## Substitution energy, distance to the site's neighbours and change in volume per atom of lead-doped crystals

Calculations with PBE in the unnamed code gave the substitution energy, distance to the site's neighbours and change in volume per atom listed here for 11 lead-doped crystals.

| crystal | crystal structure | defect | substitution energy (eV) | mean distance to neighbours (Å) | change in volume (%) |
|---|---|---|---|---|---|
| NaMnO2 | P2/c | Pb-doped, cell of 32 atoms | 3.6 | 2.5023 | 4.385 |
| GaInN2 | R3m | Pb-doped, cell of 28 atoms | 2.6 | 2.3033 | 3.666 |
| NaSrIn3P4 | P-43m | Pb-doped, cell of 36 atoms | 2.2 | 2.6833 | 3.599 |
| InAgSe2 | I-42d | Pb-doped, cell of 32 atoms | 0.5 | 2.9629 | 3.430 |
| TiNb3N4 | Imm2 | Pb-doped, cell of 32 atoms | 7.3 | 2.4406 | 3.394 |
| GaInSbAs | Pmm2 | Pb-doped, cell of 32 atoms | 0.9 | 2.8998 | 2.543 |
| GaInP2 | Pmn2_1 | Pb-doped, −2.25% biaxial strain in the (001) plane, cell of 32 atoms | 2.2 | 2.6821 | 2.058 |
| Sc3In2N5 | C2/m | Pb-doped, cell of 30 atoms | 2.4 | 2.4250 | 2.022 |
| In5As3P2 | Imm2 | Pb-doped, cell of 30 atoms | 1.1 | 2.7828 | 1.539 |
| InCuSe2 | I-42d | Pb-doped, cell of 32 atoms | 0.9 | 2.8521 | 1.378 |
| GeSn | wurtzite | Pb-doped, cell of 36 atoms | 0.5 | 2.7571 | 0.563 |

Crystals with a higher substitution energy mostly have a smaller distance to the site's neighbours. Pb-doped NaMnO2 departs from this pattern relative to Pb-doped Sc3In2N5. Its substitution energy is higher, 3.6 eV against 2.4 eV, while its distance to the site's neighbours is larger, 2.5023 Å against 2.4250 Å. Splitting the table gives a mean substitution energy of 4.1 eV for the 3 crystals that contain nitrogen and 1.5 eV for all others. Each defect is neutral, and its energy assumes that atoms are exchanged with the pure elements.